## Table of lattice thermal conductivity at 300 K, band gap and lattice parameter a for crystals of space group I4_1/a that contain oxygen

For 13 crystals of space group I4_1/a that contain oxygen the lattice thermal conductivity at 300 K, band gap and lattice parameter a were computed with PBEsol, using the unnamed code, and the results are listed below. As is usual for PBEsol, the band gaps here are likely smaller than what would be measured.

```
crystal	lattice thermal conductivity at 300 K (W/(m K))	band gap (eV)	a (Å)
BaWO4	2.2	4.700	5.605
SrWO4	2.5	4.438	5.405
HfGeO4	11.1	4.208	4.853
CaWO4	2.3	4.094	5.223
BaMoO4	2.3	4.046	5.575
ZrGeO4	11.3	3.911	4.867
SrMoO4	3.0	3.717	5.382
CaMoO4	2.7	3.377	5.205
YVO4	6.5	2.774	5.005
TiGeO4	5.1	2.685	4.696
MoPbO4	1.3	2.568	5.428
LuVO4	5.5	2.546	4.954
ScVO4	4.8	2.396	4.837
```

If you compare lattice thermal conductivities at 300 K and lattice parameters a, the crystals with the higher lattice thermal conductivities at 300 K mostly have the smaller lattice parameters a. ZrGeO4 goes against this. Its lattice thermal conductivity at 300 K is higher than that of TiGeO4 (11.3 W/(m K) against 5.1 W/(m K)), yet its lattice parameter a is larger (4.867 Å against 4.696 Å). Averaged over the 3 entries that contain germanium, the lattice thermal conductivity at 300 K is 9.2 W/(m K), compared with 3.3 W/(m K) for the remaining ones. ZrGeO4 has the highest lattice thermal conductivity at 300 K, at 11.3 W/(m K), while MoPbO4 has the lowest, at 1.3 W/(m K).